# Point defects in crystals that contain oxygen, calculated distance to the site's neighbours and change in volume per atom

Listed: 9 point defects in crystals that contain oxygen, with their distance to the site's neighbours and change in volume per atom from vdW-DF3-opt1 calculations in Quantum ESPRESSO 7.5.

| crystal | crystal structure | defect | mean distance to neighbours (Å) | change in volume (%) |
|---|---|---|---|---|
| RuO2 | Pa-3 | 12.5% Bi | 2.245 | 6.08 |
| CaMoO4 | I4_1/a | Se-doped, cell of 24 atoms | 2.281 | 7.90 |
| TiO2 | I4_1/amd | Sc-doped, cell of 30 atoms | 2.060 | 1.68 |
| ZrSiO4 | I4_1/amd | Hf-doped, cell of 48 atoms | 2.190 | -0.20 |
| PbO | P4/nmm | Ge-doped, cell of 32 atoms | 2.067 | -2.03 |
| InGaZnO4 | R3m | Rh-doped, cell of 28 atoms | 2.072 | -1.79 |
| SrTiO3 | cubic perovskite | Ge-doped, cell of 40 atoms | 1.906 | -1.01 |
| PbO2 | rutile | 12.5% C | 2.286 | 4.55 |
| MgO | rock salt | Y-doped, cell of 54 atoms | 2.209 | 4.13 |

The change in volume per atom is largest for Se-doped CaMoO4 (7.90 %) and smallest for Ge-doped PbO (-2.03 %). Change in volume per atom and distance to the site's neighbours mostly rise together: a larger change in volume per atom usually means a larger distance to the site's neighbours. Sc-doped TiO2 and Rh-doped InGaZnO4 go against this. Sc-doped TiO2 has the larger change in volume per atom (1.68 % against -1.79 %), yet its distance to the site's neighbours is smaller: 2.060 Å against 2.072 Å. Ge-doped SrTiO3 and Ge-doped PbO also depart from the tendency: the change in volume per atom of Ge-doped SrTiO3, -1.01 %, is larger than that of Ge-doped PbO, -2.03 %, but the distance to the site's neighbours of Ge-doped SrTiO3, 1.906 Å, is smaller than that of Ge-doped PbO, 2.067 Å.